# Lattice parameter c, density and degree of spin polarisation near the Fermi level for a set of crystals of space group I4mm

Below are lattice parameter c, density and degree of spin polarisation near the Fermi level for 7 crystals of space group I4mm, as obtained from calculations with PBE in VASP.

```
crystal       c (Å)  density (g/cm³)  degree of spin polarisation (%)
CoNiRu       10.668             10.2                                3
SrCaRuO4     12.591              5.2                               15
BaCaRuO4     12.977              5.7                               22
CoNiMo       10.774              9.5                               29
Zn2FeRu3Pb2  12.383             11.5                               48
Zn2FeRu3Si2  12.109              8.7                               56
Zn2FeRu3Ge2  11.969              9.6                               59
```

Of all entries, Zn2FeRu3Ge2 shows the highest degree of spin polarisation near the Fermi level (59 %) and CoNiRu the lowest (3 %). Within this set, density does not follow degree of spin polarisation near the Fermi level in any clear way. The mean degree of spin polarisation near the Fermi level is 54 % among the 3 crystals that contain zinc and 17 % among the rest.